## Band gaps in crystals that contain sulfur

Here we collect the band gaps of 17 crystals that contain sulfur. The values come from calculations with HSE06, run in VASP. A separate relaxation with r2SCAN gave the crystal structures used here. The formula alone gives the mean atomic mass. No calculation is needed for it.

```
crystal	band gap (eV)	mean atomic mass (u)
CuAg5As2S8 (C2)	1.45	63.08
Mg2SeS (I-42d)	3.96	39.91
Sc4Cu4Se7S (Imm2)	2.23	63.68
ZnS (zinc blende)	3.42	48.72
Hg3Se2S (P-3m1)	0.00	131.96
Sc2Ge2Te3S2 (Cm)	1.31	75.79
Hg2PbS3 (P-3m1)	0.00	117.43
HfGeS4 (I4_1/a)	0.92	63.23
AlCuS2 (I-42d)	3.18	38.66
InTlS2 (I4/mcm)	1.51	95.83
CdPbSeS (P4/mmm)	0.00	107.66
Cs4SeS (R-3m)	2.72	107.11
MgSO4 (Cmcm)	7.88	20.06
Sn2Pb3Se3S2 (Cm)	0.59	116.01
CuInS2 (Aem2)	0.53	60.62
Cd2Pb2TeSe2S (Pm)	0.93	119.60
CdZnS2 (P-4m2)	2.56	60.48
```

The mean band gap is 0.38 eV for the 4 crystals that contain lead. It is 2.44 eV for the remaining ones. There is an inverse trend between the mean atomic mass and the band gap. Crystals with a higher mean atomic mass mostly show a smaller band gap. An exception is Cs4SeS. Its mean atomic mass of 107.11 u is higher than the 60.62 u of CuInS2. Its band gap of 2.72 eV is larger than the 0.53 eV of CuInS2.